**Formation energy, static permittivity and refractive index of crystals that contain gallium**

This brief collects calculated values of formation energy, static permittivity and refractive index for 6 crystals that contain gallium. All calculations were done with r2SCAN in the unnamed code.

| crystal | structure | formation energy (eV/atom) | static relative permittivity | long-wavelength refractive index |
|---|---|---|---|---|
| Cs2LiGaF6 | P-3m1 | −3.0848 | 8 | 1.475 |
| LiGaSiSe4 | I-4 | −0.8267 | 8 | 2.331 |
| Ga2CdSe4 | I-4 | −0.7503 | 10 | 2.558 |
| Al4GaAs4P | R3m | −0.6148 | 11 | 2.925 |
| YScAlGaN4 | Pm | −1.3903 | 12 | 2.399 |
| TaNbGa2O8 | Cm | −2.6211 | 14 | 2.021 |

In most cases, a crystal whose formation energy is higher also has a higher refractive index. For LiGaSiSe4 and YScAlGaN4, the relation is reversed. The formation energy of LiGaSiSe4 is higher (−0.8267 eV/atom against −1.3903 eV/atom), but its refractive index is lower (2.331 against 2.399). The formation energy is highest for Al4GaAs4P and lowest for Cs2LiGaF6, with values of −0.6148 eV/atom and −3.0848 eV/atom.